Effective hole mass and formation energy: crystals of space group I-4m2

Below are 7 crystals of space group I-4m2, each with its effective hole mass and formation energy as calculated with PBEsol in VASP 6.6.1. Some of these crystals exist only on paper, and calculations like these do not tell whether all of them can be made.

| crystal | hole mass (mₑ) | formation energy (eV/atom) |
|---|---|---|
| Lu2VPO8 | 8.2 | −3.0788 |
| TaNbB2O8 | 1.8 | −2.7738 |
| NaLu2AgO4 | 1.4 | −2.6351 |
| YSc2AlN4 | 0.3 | −1.6539 |
| YAlGa2N4 | 0.3 | −0.7206 |
| Al2GaP3 | 0.3 | −0.5139 |
| BeCd2Te2S | 0.2 | −0.4051 |

Crystals with a larger effective hole mass mostly have a lower formation energy.